**Volume per atom and band gap for crystals that contain silicon**

Set: 13 crystals that contain silicon. Quantities: volume per atom and band gap. Source: r2SCAN+D3(BJ)-ATM calculations in the unnamed code. The mean atomic mass was not computed in these runs. It is set by the composition.

| crystal | structure | volume per atom (Å³) | band gap (eV) | mean atomic mass (u) |
|---|---|---|---|---|
| CdSiP2 | I-42d | 21.0 | 1.576 | 50.61 |
| Ti6AlSiC4 | P-6m2 | 12.2 | 0.000 | 32.53 |
| WSiGe | I4mm | 14.1 | 0.000 | 94.85 |
| Hf2SiSnO8 | I-4m2 | 11.9 | 4.227 | 52.65 |
| ZrSi3O8 | P2/m | 8.9 | 1.751 | 25.29 |
| ZnSiO3 | R3c | 8.3 | 4.638 | 28.29 |
| SiO2 | rutile | 7.8 | 6.596 | 20.03 |
| Si5SnC6 | P3m1 | 11.2 | 1.059 | 27.60 |
| YTaSi2O8 | I-4m2 | 11.0 | 3.924 | 37.83 |
| Si3GeO8 | Cmmm | 8.1 | 4.978 | 23.74 |
| SiGeO4 | Cmmm | 8.5 | 4.128 | 27.45 |
| SiH9C3Cl | P2_1/m | 11.0 | 6.449 | 7.76 |
| SiS2 | I-42d | 21.7 | 3.397 | 30.74 |

In most cases, where the band gap is larger, the volume per atom is smaller. Hf2SiSnO8 goes against this. Its band gap is larger than that of ZrSi3O8 (4.227 eV against 1.751 eV). Yet its volume per atom is larger (11.9 Å³ against 8.9 Å³).